Here we compare volume per atom, lattice parameter c and bulk modulus for 6 crystals of space group Pnnm. The values come from calculations with SevenNet-l3i5, run in SevenNet 0.13.0. Unlike the other values, the mean atomic mass is not computed. It is read off the formula.

| crystal | volume per atom (Å³) | c (Å) | mean atomic mass (u) | bulk modulus (GPa) |
|---|---|---|---|---|
| NiPtSn2 | 19.34 | 4.11 | 123 | 118 |
| AuPtGe2 | 18.81 | 3.92 | 134 | 111 |
| CuAuSn2 | 21.64 | 4.33 | 124 | 75 |
| MnCrSb2 | 20.03 | 4.07 | 88 | 70 |
| La4Se3N2 | 26.33 | 4.13 | 91 | 61 |
| La4Te3N2 | 30.60 | 4.20 | 107 | 47 |

Crystals with a larger volume per atom mostly have a lower bulk modulus. The trend is not strict. NiPtSn2 goes against this. Its volume per atom is larger than that of AuPtGe2, 19.34 Å³ against 18.81 Å³. Yet its bulk modulus is higher: 118 GPa against 111 GPa.